# Calculated degree of spin polarisation near the Fermi level, maximum atomic spin moment and Fermi velocity of crystals of space group P-3m1

Below are the degree of spin polarisation near the Fermi level, maximum atomic spin moment and Fermi velocity of 10 crystals of space group P-3m1. These were computed, not measured. We used PBE as run in VASP.

| crystal | degree of spin polarisation (%) | max. spin moment of an atom (μB) | mean Fermi velocity (×10⁵ m/s) |
|---|---|---|---|
| CoCu2 | 56.22 | 1.60 | 4.07 |
| TiSn | 29.13 | 0.81 | 2.55 |
| FeNi2Pt | 66.52 | 2.76 | 2.87 |
| ZrVN2 | 26.96 | 0.93 | 2.97 |
| FeCo2 | 64.81 | 2.46 | 3.08 |
| CrPtSe2 | 22.66 | 3.05 | 4.30 |
| MnNiTe2 | 28.37 | 3.60 | 4.51 |
| MnCrBi2 | 27.48 | 3.66 | 5.15 |
| NbMnBi2 | 13.51 | 3.58 | 2.77 |
| MnCuTe2 | 29.29 | 3.84 | 4.92 |

MnCuTe2 had the largest maximum atomic spin moment in the table, 3.84 μB. TiSn had the smallest, 0.81 μB. A higher Fermi velocity generally went with a larger maximum atomic spin moment. This was a tendency, not a strict rule. CoCu2 went against this. Its Fermi velocity was higher than that of NbMnBi2 (4.07 ×10⁵ m/s against 2.77 ×10⁵ m/s). Yet its maximum atomic spin moment was smaller: 1.60 μB against 3.58 μB.